This table lists the work function and density of states near the Fermi level of 9 films with (010) faces that contain nickel. All values were calculated with WC in SIESTA. The structures used here come from an earlier relaxation with PBEsol.

| crystal | crystal structure | film | work function (eV) | DOS within 0.2 eV of the Fermi level (states/eV per atom) |
|---|---|---|---|---|
| SrCaNi4As4(010) | C2/m | 4.1 Å | 3.734 | 0.6 |
| TiAl3NiPt(010) | Amm2 | 5.8 Å | 4.268 | 0.6 |
| NiPdSi2(010) | Pmn2_1 | 10.7 Å | 4.715 | 0.3 |
| Fe2Ni3Cu4(010) | – | 11 Å, Fe at the surface | 4.434 | 0.8 |
| Ni3Cu4Ag2(010) | – | 11 Å, Ag at the surface | 4.690 | 0.7 |
| Al3Ni(010) | C2/m | 4.2 Å | 4.222 | 0.5 |
| Ni2Pd3PtSi3(010) | Amm2 | 21.1 Å | 4.608 | 0.3 |
| NiCu2(010) | – | 11 Å, Cu at the surface | 4.753 | 0.8 |
| Al2Ni3Cu4(010) | – | 11 Å, Al at the surface | 4.515 | 0.6 |

The largest work function belongs to NiCu2(010) (4.753 eV). The smallest work function belongs to SrCaNi4As4(010) (3.734 eV). In this table, the density of states near the Fermi level and the work function show no clear relation. The mean work function is 4.598 eV for the 4 crystals that contain copper. It is 4.309 eV for all the others.